# Data on crystals that contain lanthanum: density, elastic constant C12, shear modulus and volume per atom

The values in this table are calculated density, elastic constant C12, shear modulus and volume per atom for 16 crystals that contain lanthanum, obtained with MACE-MPA-0 as implemented in MACE.

| crystal | density (g/cm³) | C12 (GPa) | shear modulus (GPa) | volume per atom (Å³) |
|---|---|---|---|---|
| LaIn2BO6 (R32) | 6.004 | 117 | 17.9 | 13.15 |
| LaSnB12 (P4/mmm) | 4.417 | 90 | 76.3 | 10.40 |
| La2CuAgSi2 (P-6m2) | 6.101 | 43 | 31.9 | 22.93 |
| La3GaN4 (Pm-3m) | 6.561 | 91 | 49.0 | 17.16 |
| La2NiSiO6 (P4/mmm) | 6.734 | 115 | 107.6 | 11.36 |
| La2ScInO6 (R3) | 6.210 | 117 | 54.3 | 14.27 |
| La2As (I4/mmm) | 6.819 | 41 | 32.1 | 28.63 |
| LaSb (rock salt) | 6.123 | 15 | 31.5 | 35.35 |
| La2ScGaO6 (Fm-3m) | 6.410 | 110 | 43.4 | 12.65 |
| LaHg (CsCl type) | 9.357 | 41 | 14.8 | 30.13 |
| LaAsO4 (I4_1/amd) | 4.988 | 41 | 35.6 | 15.41 |
| LaYAl2O6 (R3) | 5.210 | 105 | 65.5 | 12.04 |
| LaYGa2O6 (Fm-3m) | 6.590 | 126 | 96.9 | 11.67 |
| Ba2LaSbO6 (R-3) | 6.313 | 97 | 43.1 | 16.61 |
| LaScRu2O6 (R3) | 6.468 | 159 | 32.8 | 12.37 |
| CaLa2MnO6 (R-3) | 5.796 | 90 | 39.9 | 13.43 |

The highest elastic constant C12 in the table belongs to LaScRu2O6, at 159 GPa, and the lowest to LaSb, at 15 GPa. A higher elastic constant C12 is, as a rule, accompanied by a smaller volume per atom. La2ScInO6 and LaSnB12 go against this tendency. The elastic constant C12 of La2ScInO6 is higher (117 GPa against 90 GPa), yet its volume per atom is larger: 14.27 Å³ against 10.40 Å³. Splitting the table gives a mean elastic constant C12 of 108 GPa for the 10 crystals that contain oxygen and 54 GPa for all others.